For 14 crystals of three elements, the band gaps were calculated with LDA using GPAW with local orbitals, and the results are collected in the table below. The crystal structures were relaxed beforehand with r2SCAN, a different method from the one used for the values here. Unlike the other columns, the mean atomic mass is taken from the formula rather than from the calculations. Calculated band gaps from LDA generally fall short of measured ones.

\begin{tabular}{lrr}
\hline
crystal & mean atomic mass (u) & band gap (eV) \\
\hline
GaIn3Te4 (Cmcm) & 116 & 0.00 \\
CaZn2Sb2 (P-3m1) & 83 & 0.00 \\
ScAuSi (P-6m2) & 90 & 0.00 \\
InAgSn (P3m1) & 114 & 0.00 \\
VAg3Se4 (I-43m) & 86 & 0.00 \\
BaSrSn (half-Heusler) & 115 & 0.30 \\
ZnCdSe2 (Cm) & 84 & 0.60 \\
AlGa2As3 (P3m1) & 65 & 0.62 \\
Sn2SeO3 (R-3m) & 61 & 1.53 \\
Mg2TeSe (P-4m2) & 64 & 1.76 \\
Mg2SeS (P-4m2) & 40 & 2.56 \\
Ca2SeS (P-4m2) & 48 & 2.85 \\
Be2SeS (P-4m2) & 32 & 3.60 \\
Si2GeO6 (C222) & 25 & 4.66 \\
\hline
\end{tabular}

Along the series Be2SeS 3.60 eV, Mg2SeS 2.56 eV, Ca2SeS 2.85 eV, in which a single element is replaced by the one below it in the same group, the band gap neither rises nor falls consistently. On balance, a higher mean atomic mass goes with a smaller band gap in this set. One departure from the trend involves BaSrSn and CaZn2Sb2. The mean atomic mass is 115 u for BaSrSn and 83 u for CaZn2Sb2, whereas the band gap is 0.30 eV and 0.00 eV respectively, so the band gap of BaSrSn is larger despite its higher mean atomic mass. Among the crystals that contain sulfur, 3 in all, the mean band gap comes to 3.00 eV, whereas the other entries give a mean of 0.86 eV.